Values of bulk modulus, mean nearest-neighbour distance and Debye temperature in crystals of space group Pm-3n

Using VASP 6.6.1 and PBE, we obtained the bulk modulus, mean nearest-neighbour distance and Debye temperature of 9 crystals of space group Pm-3n, listed in the table that follows.

| crystal | bulk modulus (GPa) | mean nearest-neighbour distance (Å) | elastic Debye temperature (K) |
|---|---|---|---|
| Nb3Sb | 173.4 | 2.7236 | 382 |
| Nb3Si | 182.5 | 2.6302 | 427 |
| Nb3Au | 184.1 | 2.6928 | 315 |
| Ta3Sb | 188.3 | 2.7276 | 298 |
| Ta3Au | 202.9 | 2.6968 | 258 |
| Nb3Pt | 206.3 | 2.6680 | 351 |
| TiMo3 | 213.0 | 2.5958 | 365 |
| Mo3Si | 250.1 | 2.5257 | 517 |
| W | 300.4 | 2.6163 | 354 |

On the whole, the bulk modulus falls as the mean nearest-neighbour distance rises. One exception is given by Ta3Au and Nb3Si: the mean nearest-neighbour distance is larger for Ta3Au (2.6968 Å) than for Nb3Si (2.6302 Å), while the bulk modulus is higher for Ta3Au (202.9 GPa) than for Nb3Si (182.5 GPa).

The bulk modulus ranges from 173.4 GPa for Nb3Sb to 300.4 GPa for W. Of the crystals listed, 4 contain niobium. Their bulk modulus averages 186.6 GPa, against 230.9 GPa for the remaining ones.